### Change in volume per atom, distance to the site's neighbours and substitution energy calculated for point defects in crystals that contain sulfur

A table of 6 point defects in crystals that contain sulfur is given below, with the change in volume per atom, distance to the site's neighbours and substitution energy of each. These quantities were computed with optPBE-vdW, and VASP was used for the calculations.

```
crystal     crystal structure                      defect  change in volume (%)  mean distance to neighbours (Å)  substitution energy (eV)
Sn2Sb2Te4S              P-3m1  Se-doped, cell of 36 atoms                 -0.69                             3.11                      -0.3
CuIrGeS4                 Imma  Al-doped, cell of 28 atoms                 -0.33                             2.42                      -1.6
SiS2                CdI2 type   V-doped, cell of 27 atoms                  0.39                             2.39                      -0.4
GeS2                 P4_2/nmc  Se-doped, cell of 24 atoms                  1.10                             2.40                       0.4
Hf2PtS6                 P-3m1   I-doped, cell of 36 atoms                  2.06                             2.96                       1.0
MgCu2SiS4              Pmn2_1  In-doped, cell of 32 atoms                  2.98                             2.47                       0.9
```

A higher substitution energy mostly goes with a larger change in volume per atom in this table, but not in every case. An exception to this tendency is formed by Se-doped Sn2Sb2Te4S and Al-doped CuIrGeS4. The substitution energy of Se-doped Sn2Sb2Te4S is higher (-0.3 eV against -1.6 eV), yet its change in volume per atom (-0.69 %) is smaller than that of Al-doped CuIrGeS4 (-0.33 %). The lowest substitution energy in this set, -1.6 eV, belongs to Al-doped CuIrGeS4, and the highest substitution energy, 1.0 eV, belongs to I-doped Hf2PtS6. Here the defects carry no charge. Atoms are taken from or given to the pure elements when the energies are calculated.